We calculated the distance to the site's neighbours and change in volume per atom of 9 point defects in crystals that contain indium with PBE, using SIESTA 5.4.2. The values are collected below.

```
crystal,crystal structure,defect,mean distance to neighbours (Å),change in volume (%)
In2O3,R-3c,25% Si,1.8661,-7.63
GaInAsN,Pmm2,"25% Si, −2% biaxial strain in the (100) plane",2.4331,-2.60
InN,zinc blende,"Mg-doped, cell of 32 atoms",2.1312,-1.13
Sc4Al2InN7,R3m,14.3% O,2.2597,-0.40
ScIn3N4,Pm-3m,6.25% C,2.3438,0.56
GaInSb2,P-4m2,12.5% Cd,2.8491,0.96
GaIn2As3,I-4m2,25% Sn,2.7258,2.79
InSb,I-4m2,"25% Sn, +1% biaxial strain in the (001) plane",2.9374,2.88
GaIn3P4,Amm2,12.5% Se,2.7088,3.96
```

At the two ends of the change in volume per atom range are GaIn3P4 with 12.5% Se, with 3.96 %, and In2O3 with 25% Si, with −7.63 %. There is a general tendency for the change in volume per atom to be larger in crystals where the distance to the site's neighbours is larger. GaInAsN with 25% Si and Sc4Al2InN7 with 14.3% O break the pattern. GaInAsN with 25% Si has the larger distance to the site's neighbours, 2.4331 Å to 2.2597 Å, but its change in volume per atom is smaller, −2.60 % to −0.40 %.